The table below lists the longitudinal speed of sound, mean nearest-neighbour distance, shear modulus and Debye temperature of 10 crystals of four elements. All values were calculated with PBEsol using the unnamed code.

```
crystal,longitudinal speed of sound (km/s),mean nearest-neighbour distance (Å),shear modulus (GPa),elastic Debye temperature (K)
BaNa2CdSb2 (Pmc2_1),3.1,3.1226,13.85,178.9
BaInIO2 (Cmcm),3.2,2.4281,16.73,199.0
Th2BrN2Cl (P2_1/m),4.0,2.6178,44.35,279.3
AlGaIn4As6 (P3m1),4.3,2.5515,28.86,260.9
Ti2SiGeO8 (C2),4.3,1.7036,16.59,329.1
LaLu2YO6 (Pm),5.0,2.2222,44.61,327.0
Ti2Co3PtIr2 (C2/m),5.9,2.6071,158.05,478.5
Al6Ni3PtRu2 (P4/mmm),6.2,2.5240,88.41,473.5
MgZr2P3Cl (P4/mmm),6.4,2.5869,50.62,435.8
TaWMo2N4 (Pmm2),7.2,2.1604,202.67,615.3
```

The longitudinal speed of sound and the Debye temperature are broadly related in the same sense, a higher longitudinal speed of sound usually going with a higher Debye temperature. The tendency does not hold for MgZr2P3Cl and Ti2Co3PtIr2. Here MgZr2P3Cl has the higher longitudinal speed of sound (6.4 km/s, against 5.9 km/s for Ti2Co3PtIr2), but its Debye temperature, 435.8 K, is lower than the 478.5 K found for Ti2Co3PtIr2. Among the crystals listed, TaWMo2N4 has the highest longitudinal speed of sound, at 7.2 km/s, whereas the lowest longitudinal speed of sound, 3.1 km/s, belongs to BaNa2CdSb2.

The calculations do not establish that every one of these crystals can be made, and a number of them exist only on paper.